Computed values of minimum direct gap and surface energy for films that contain zinc

Calculations with r2SCAN in GPAW 26.7.0 yield the minimum direct gap and surface energy of 11 films that contain zinc, which the table collects.

```json
[
  {"crystal": "ZnBeHgTe3(010)", "crystal structure": "Cm", "film": "6.4 Å", "minimum direct gap (eV)": 1.91, "surface energy (J/m²)": 0.28},
  {"crystal": "ZnSe(110)", "crystal structure": "zinc blende", "film": "8.0 Å", "minimum direct gap (eV)": 2.43, "surface energy (J/m²)": 0.42},
  {"crystal": "ZnS(110)", "crystal structure": "zinc blende", "film": "3.9 Å", "minimum direct gap (eV)": 3.34, "surface energy (J/m²)": 0.44},
  {"crystal": "ZnHgTeSe(11-20)", "crystal structure": "P3m1", "film": "8.6 Å", "minimum direct gap (eV)": 1.47, "surface energy (J/m²)": 0.20},
  {"crystal": "ZnHgS2(11-20)", "crystal structure": "R3m", "film": "4.0 Å", "minimum direct gap (eV)": 2.22, "surface energy (J/m²)": 0.26},
  {"crystal": "Zn3Se2S(100)", "crystal structure": "Cmc2_1", "film": "17.6 Å", "minimum direct gap (eV)": 2.48, "surface energy (J/m²)": 0.39},
  {"crystal": "MgZn2Te3(11-20)", "crystal structure": "P3m1", "film": "8.7 Å", "minimum direct gap (eV)": 2.54, "surface energy (J/m²)": 0.32},
  {"crystal": "Zn2CdS3(100)", "crystal structure": "Cmc2_1", "film": "11.9 Å", "minimum direct gap (eV)": 2.70, "surface energy (J/m²)": 0.46},
  {"crystal": "MgZn2Se3(010)", "crystal structure": "Imm2", "film": "12.2 Å", "minimum direct gap (eV)": 2.56, "surface energy (J/m²)": 0.42},
  {"crystal": "Zn2HgTe3(11-20)", "crystal structure": "P3m1", "film": "6.6 Å", "minimum direct gap (eV)": 1.72, "surface energy (J/m²)": 0.25},
  {"crystal": "ZnTe(110)", "crystal structure": "zinc blende", "film": "8.7 Å", "minimum direct gap (eV)": 2.34, "surface energy (J/m²)": 0.32}
]
```

In most cases, where the minimum direct gap is larger, the surface energy is higher too. The tendency does not hold for MgZn2Te3(11-20) and ZnSe(110). Although MgZn2Te3(11-20) has a larger minimum direct gap (2.54 eV, compared with 2.43 eV), its surface energy is lower: 0.32 J/m² against 0.42 J/m². No crystal here exceeds ZnS(110) in minimum direct gap, and none falls below ZnHgTeSe(11-20).